This brief covers 7 crystals of space group P-6. Their density, volume per atom and maximum atomic spin moment, as listed in the table, were calculated with PBE in VASP 6.6.1.

| crystal | density (g/cm³) | volume per atom (Å³) | max. spin moment of an atom (μB) |
|---|---|---|---|
| Fe6AsP2 | 7.52 | 11.58 | 2.2 |
| Co4AgRh | 9.71 | 12.73 | 1.8 |
| Fe6As2P | 7.85 | 12.12 | 2.3 |
| Ba2CuSe3 | 3.93 | 40.51 | 0.3 |
| CrWO2 | 10.06 | 11.06 | 3.3 |
| Mn3Co3As2P | 7.79 | 12.38 | 3.0 |
| Pd3Ru3Si2Ge | 9.55 | 14.52 | 0.3 |

In general, the volume per atom is smaller where the maximum atomic spin moment is larger, although the trend is not strict. The tendency does not hold for Mn3Co3As2P and Fe6AsP2. Although Mn3Co3As2P has a larger maximum atomic spin moment (3.0 μB, against 2.2 μB for Fe6AsP2), its volume per atom of 12.38 Å³ is larger than the 11.58 Å³ of Fe6AsP2. The volume per atom ranges from 11.06 Å³ for CrWO2 to 40.51 Å³ for Ba2CuSe3.